### Calculated change in volume per atom and distance to the site's neighbours for bismuth-doped crystals

I ran TPSS calculations in VASP 6.6.1 for 6 bismuth-doped crystals, and the table collects the resulting change in volume per atom and distance to the site's neighbours.

```
crystal  crystal structure                      defect  change in volume (%)  mean distance to neighbours (Å)
AlNi             CsCl type  Bi-doped, cell of 32 atoms                   5.8                             2.75
SnSb             rock salt  Bi-doped, cell of 32 atoms                   0.8                             3.13
SrTiO3    cubic perovskite  Bi-doped, cell of 40 atoms                   0.0                             2.73
Si                 diamond  Bi-doped, cell of 32 atoms                   2.1                             2.66
TaNbN2               P-6m2  Bi-doped, cell of 48 atoms                   1.7                             2.43
PtIrSi2             Pmn2_1  Bi-doped, cell of 32 atoms                   3.1                             2.76
```

I could not see any consistent connection between the changes in volume per atom and the distances to the site's neighbours in this set. Of all the entries, Bi-doped SnSb comes out with the largest distance to the site's neighbours (3.13 Å) and Bi-doped TaNbN2 with the smallest (2.43 Å).